The table lists the band gap and lattice parameter a of 8 crystals of space group P-4m2, calculated with PBEsol+D3(BJ) in Quantum ESPRESSO 7.5. The calculations do not provide the mean atomic mass. It is obtained from the formula of each crystal.

```
crystal,band gap (eV),a (Å),mean atomic mass (u)
ZnCdTe2,0.966,4.3667,108.2
GaAlSb2,0.480,4.2945,85.1
ZnCdSe2,0.797,4.0726,83.9
GaAlAs2,1.088,3.9766,61.6
CdZnS2,1.442,3.8842,60.5
CsLiSnN2,0.645,3.7077,57.3
GaAlP2,1.415,3.8260,39.7
GaAlN2,2.894,3.1264,31.2
```

The lattice parameter a is largest for ZnCdTe2 and smallest for GaAlN2. There is a tendency for the lattice parameter a to be larger where the mean atomic mass is higher. The tendency does not hold for CsLiSnN2 and GaAlP2. Although CsLiSnN2 has a higher mean atomic mass, 57.3 u compared with 39.7 u, its lattice parameter a of 3.7077 Å is smaller than the 3.8260 Å of GaAlP2.